I computed the minimum direct gaps of 10 crystals that contain hafnium at the HSE06@PBE level with GPAW 26.7.0, and the table below summarizes the values. The structures used here are those obtained from an earlier relaxation with PBEsol. The mean atomic mass follows from the formula alone and is not a result of the calculations.

| crystal | structure | minimum direct gap (eV) | mean atomic mass (u) |
|---|---|---|---|
| HfSn3O8 | P2 | 4.09 | 55.2 |
| Zr3HfO8 | Pmm2 | 6.28 | 48.3 |
| HfHgCO | P3m1 | 2.82 | 101.8 |
| SrHfCO | P3m1 | 2.54 | 73.5 |
| Zr3HfSe8 | Amm2 | 1.33 | 90.3 |
| SrHfO3 | Imma | 5.95 | 62.8 |
| HfSnO4 | Pnc2 | 4.81 | 60.2 |
| HfSn3O8 | C2/m | 3.71 | 55.2 |
| ZrHfO4 | I-4m2 | 6.29 | 55.6 |
| HfSi3O8 | R3m | 6.11 | 32.6 |

Crystals with a larger minimum direct gap tend to have a lower mean atomic mass, although the trend is not without exceptions. For SrHfO3 and HfSn3O8 (C2/m), the trend is reversed: SrHfO3 has the larger minimum direct gap of the two (5.95 eV and 3.71 eV), but the mean atomic mass of SrHfO3 (62.8 u) is higher than that of HfSn3O8 (C2/m) (55.2 u). I obtain the largest minimum direct gap for ZrHfO4, with 6.29 eV, and the smallest for Zr3HfSe8, with 1.33 eV.